Below are lattice parameter a, effective electron mass and minimum direct gap of 11 crystals of space group Fm-3m that contain oxygen. All values were calculated with r2SCAN in the unnamed code.

| crystal | a (Å) | electron mass (mₑ) | minimum direct gap (eV) |
|---|---|---|---|
| SrCaSn2O6 | 8.077 | 0.23 | 2.40 |
| NaLaSn2O6 | 8.054 | 0.24 | 2.51 |
| ZrHfPb2O6 | 8.292 | 0.29 | 2.89 |
| KSn2BiO6 | 8.087 | 0.29 | 1.71 |
| ScPb2SbO6 | 8.106 | 0.31 | 3.25 |
| Ba2MgTeO6 | 8.138 | 0.37 | 2.91 |
| Sr2ZrPbO6 | 8.366 | 0.38 | 3.30 |
| Sr2MgTeO6 | 7.922 | 0.40 | 3.44 |
| Ca2MgTeO6 | 7.785 | 0.41 | 3.82 |
| Sr2HfGeO6 | 7.898 | 0.89 | 5.38 |
| Ca2TiSiO6 | 7.413 | 1.10 | 2.88 |

The minimum direct gap is largest for Sr2HfGeO6, at 5.38 eV, and smallest for KSn2BiO6, at 1.71 eV. The effective electron mass and the minimum direct gap tend to rise together: a larger effective electron mass mostly comes with a larger minimum direct gap. An exception: Ca2TiSiO6 has a larger effective electron mass than Sr2ZrPbO6 (1.10 mₑ against 0.38 mₑ), while its minimum direct gap is smaller (2.88 eV against 3.30 eV). Going down the group, the minimum direct gap decreases at every step: Ca2MgTeO6 3.82 eV, Sr2MgTeO6 3.44 eV, Ba2MgTeO6 2.91 eV.